**Crystals of four elements, with calculated minimum direct gaps**

Values of minimum direct gaps for 7 crystals of four elements. They were calculated in VASP with PBE+D3. Geometries were not relaxed here. They were taken from a relaxation with r2SCAN+D3(BJ). Unlike the other columns, the mean atomic mass is derived from the formula.

```
crystal	minimum direct gap (eV)	mean atomic mass (u)
BiSbTe2Se (C2/m)	0.2	132.98
BiSbTe2Se (P2_1/m)	0.2	132.98
GaInTeSe (P6_3mc)	0.2	97.78
BiSbTe2Se (Cm)	0.3	132.98
LiH3Se3C (Pna2_1)	2.0	32.36
LiH3CS3 (Pna2_1)	2.5	14.77
LiH3CO3 (Pna2_1)	5.3	8.75
```

Mean atomic mass and minimum direct gap tend to move in opposite directions. Where the mean atomic mass is higher, the minimum direct gap is mostly smaller. BiSbTe2Se (Cm) goes against this: its mean atomic mass is higher than that of GaInTeSe (132.98 u against 97.78 u), yet its minimum direct gap is larger (0.3 eV against 0.2 eV).